Listed below are the Poisson's ratio, bulk modulus, formation energy and volume per atom of 8 crystals that contain oxygen, as calculated with SevenNet-l3i5+D3(BJ) in SevenNet.

| crystal | Poisson's ratio | bulk modulus (GPa) | formation energy (eV/atom) | volume per atom (Å³) |
|---|---|---|---|---|
| MgSn5O6 (Pmm2) | 0.2541 | 36.4 | -1.510 | 17.5 |
| K4TaSbO6 (P3) | 0.3231 | 42.8 | -1.966 | 17.1 |
| Si2GeSnO8 (P1) | 0.2002 | 21.8 | -2.131 | 16.4 |
| Na2SnO2 (P2_12_12_1) | 0.2270 | 34.5 | -1.512 | 16.2 |
| TiGe2O6 (C2) | 0.2096 | 22.0 | -2.083 | 15.1 |
| HgSbAsO6 (P312) | 0.3581 | 115.0 | -1.144 | 12.7 |
| GdYSc2O6 (Pmn2_1) | 0.3004 | 164.6 | -3.623 | 12.4 |
| HfO2 (Pca2_1) | 0.2860 | 217.4 | -3.607 | 11.1 |

The Poisson's ratio is highest for HgSbAsO6 (0.3581) and lowest for Si2GeSnO8 (0.2002). Crystals with a higher bulk modulus tend to have a higher Poisson's ratio as well.

An exception to this tendency is provided by HfO2 and K4TaSbO6: HfO2 has the higher bulk modulus of the two (217.4 GPa against 42.8 GPa), yet its Poisson's ratio (0.2860) is lower than that of K4TaSbO6 (0.3231). The 3 crystals that contain tin have a mean Poisson's ratio of 0.2271, compared with 0.2954 for the remaining crystals.